# Minimum direct gaps of crystals that contain aluminium

The table lists the minimum direct gaps of 10 crystals that contain aluminium, calculated with PBEsol in Elk 10.4.9. All structures were relaxed with LDA before these calculations. Unlike the other columns, the mean atomic mass follows directly from the formula.

| crystal | mean atomic mass (u) | minimum direct gap (eV) |
|---|---|---|
| Al2InSb3 (I-4m2) | 89 | 0.9 |
| AlN (wurtzite) | 20 | 4.4 |
| Al2CO (P-6m2) | 20 | 2.0 |
| AlSb (wurtzite) | 74 | 1.0 |
| ScAlN2 (R-3m) | 25 | 2.5 |
| InAlN2 (R-3m) | 42 | 2.4 |
| LaAlO3 (cubic perovskite) | 43 | 3.6 |
| InAlN2 (Cm) | 42 | 1.3 |
| NbAlO4 (P-4m2) | 31 | 2.3 |
| InAlSb2 (P-4m2) | 96 | 0.7 |

The table shows a tendency for the mean atomic mass to decrease as the minimum direct gap increases. Compare LaAlO3 with Al2CO: LaAlO3 has the larger minimum direct gap (3.6 eV versus 2.0 eV) but the higher mean atomic mass (43 u versus 20 u).